**Crystals of the NiAs type: lattice parameter c, mean nearest-neighbour distance, density of states near the Fermi level and density**

We report calculated lattice parameter c, mean nearest-neighbour distance, density of states near the Fermi level and density for 6 crystals of the NiAs type. Calculations used PBE+rVV10L in VASP.

```
crystal,c (Å),mean nearest-neighbour distance (Å),DOS within 0.2 eV of the Fermi level (states/eV per atom),density (g/cm³)
ZrN,5.48,2.29,0.272,7.3
AgAu,5.48,2.76,0.281,12.1
AuSn,5.62,2.85,0.327,11.2
TaN,5.62,2.21,0.168,15.1
PdSb,5.65,2.77,0.450,9.1
InSe,7.29,2.96,0.355,6.3
```

In most cases the density of states near the Fermi level is higher where the mean nearest-neighbour distance is larger. Compared with PdSb, AuSn has a larger mean nearest-neighbour distance (2.85 Å against 2.77 Å), while its density of states near the Fermi level is lower (0.327 states/eV per atom against 0.450 states/eV per atom).